**Calculated formation energy and minimum optical phonon frequency of crystals that contain niobium**

In the table, 11 crystals that contain niobium are given with their formation energy and minimum optical phonon frequency, which were obtained from PET-MAD-S 1.6 calculations in UPET.

| crystal | structure | formation energy (eV/atom) | min. optical phonon at Γ (cm⁻¹) |
|---|---|---|---|
| Ta2NbGe6 | C222 | −0.238 | 112 |
| Nb5C2N3 | R-3m | −0.986 | 84 |
| Nb8Au | I4/mmm | −0.064 | 78 |
| TiNbCN | P3m1 | −0.914 | 73 |
| TaNb3As2P2 | Pmm2 | −0.903 | 72 |
| Nb2AlCu | Pmmm | −0.120 | 70 |
| Nb2W3 | Fmmm | −0.037 | 59 |
| TiNbV2Si4 | Pmmm | −0.337 | 56 |
| TiNbAl2 | P3m1 | −0.087 | −37 |
| Hf2TiNbN4 | I-4m2 | −1.743 | −38 |
| HfNb3N4 | R-3m | −1.337 | −114 |

The minimum optical phonon frequency cannot be told from the formation energy here, since no clear relation between the two is found. Among the listed crystals, 4 contain nitrogen. Their mean formation energy is −1.245 eV/atom, against −0.255 eV/atom for the others. Among the listed crystals, the formation energy is highest for Nb2W3, at −0.037 eV/atom, and lowest for Hf2TiNbN4, at −1.743 eV/atom. The phonon frequencies are tabulated with imaginary ones written as negative. Any negative value thus shows that this form of the structure is not stable.